### Computed static permittivity, maximum zone-centre phonon frequency without LO shift and band gap for crystals that contain selenium

Listed below are the static permittivity, maximum zone-centre phonon frequency without LO shift and band gap of 14 crystals that contain selenium. All values were calculated with r2SCAN+D3(BJ)-ATM in the unnamed plane-wave code.

| crystal | static relative permittivity | max. phonon at Γ, no LO shift (cm⁻¹) | band gap (eV) |
|---|---|---|---|
| MoTeSe (R3m) | 15.29 | 323 | 0.86 |
| WTeSe (P6_3mc) | 13.67 | 283 | 0.98 |
| AlCuSe2 (P6_3/mmc) | 9.80 | 398 | 1.27 |
| TeSeO6 (R-3) | 16.66 | 800 | 1.60 |
| ZnSe (zinc blende) | 9.31 | 209 | 1.92 |
| AlGaSe5 (I-4) | 22.48 | 386 | 1.96 |
| Cs2SeBr6 (Fm-3m) | 7.36 | 212 | 2.04 |
| ZnSe (P4_2/mnm) | 8.82 | 234 | 2.06 |
| MgZn3Se4 (P3m1) | 8.62 | 326 | 2.11 |
| LaLuSe3 (Pnma) | 19.06 | 211 | 2.19 |
| Rb2Se (antifluorite) | 5.56 | 105 | 2.24 |
| NaLuSeS (I4_1md) | 17.04 | 269 | 2.27 |
| CaSe (rock salt) | 10.74 | 186 | 2.48 |
| MgSe (rock salt) | 16.05 | 192 | 2.51 |

The maximum zone-centre phonon frequency without LO shift ranges from 105 cm⁻¹ for Rb2Se to 800 cm⁻¹ for TeSeO6. The crystals with a larger band gap mostly have a lower maximum zone-centre phonon frequency without LO shift. Against this tendency, MgZn3Se4 has a larger band gap than ZnSe (zinc blende) (2.11 eV and 1.92 eV) and still a higher maximum zone-centre phonon frequency without LO shift (326 cm⁻¹ and 209 cm⁻¹). Crystals that contain tellurium (3 in the table) average 469 cm⁻¹ in maximum zone-centre phonon frequency without LO shift, the others 248 cm⁻¹.